**Crystals of space group Fm-3m that contain carbon: formation energy, net spin moment per atom and volume per atom**

The table holds the formation energy, net spin moment per atom and volume per atom of 13 crystals of space group Fm-3m that contain carbon. All values are my own calculations with PBE, run in VASP 6.6.1.

| crystal | formation energy (eV/atom) | net moment per atom (μB) | volume per atom (Å³) |
|---|---|---|---|
| Al3Co20C6 | -0.034 | 0.53 | 9.5 |
| Mn3Co20C6 | 0.099 | 0.94 | 9.5 |
| V2Ni21C6 | 0.081 | 0.00 | 9.5 |
| Co21Mo2C6 | 0.059 | 0.59 | 9.5 |
| Zn3Co20C6 | 0.088 | 0.58 | 9.6 |
| Co20W2MoC6 | 0.070 | 0.35 | 9.6 |
| Hf2Co21C6 | -0.040 | 0.62 | 9.8 |
| Fe21Pt2C6 | 0.030 | 1.53 | 10.1 |
| InFe22C6 | 0.095 | 1.55 | 10.1 |
| Sc2Mn21C6 | -0.070 | 0.64 | 10.2 |
| Cr22MoC6 | -0.050 | 0.00 | 10.2 |
| Cr21Ga2C6 | -0.041 | 0.04 | 10.3 |
| V12In3Co8C6 | -0.059 | 0.00 | 11.2 |

Of all entries, Mn3Co20C6 comes out with the highest formation energy (0.099 eV/atom), while Sc2Mn21C6 has the lowest (-0.070 eV/atom). I see the volume per atom and the formation energy moving in opposite directions in most cases: a crystal with a larger volume per atom usually has a lower formation energy. An exception I find is InFe22C6, whose volume per atom (10.1 Å³) is larger than that of Al3Co20C6 (9.5 Å³) while its formation energy (0.095 eV/atom) is higher than that of Al3Co20C6 (-0.034 eV/atom).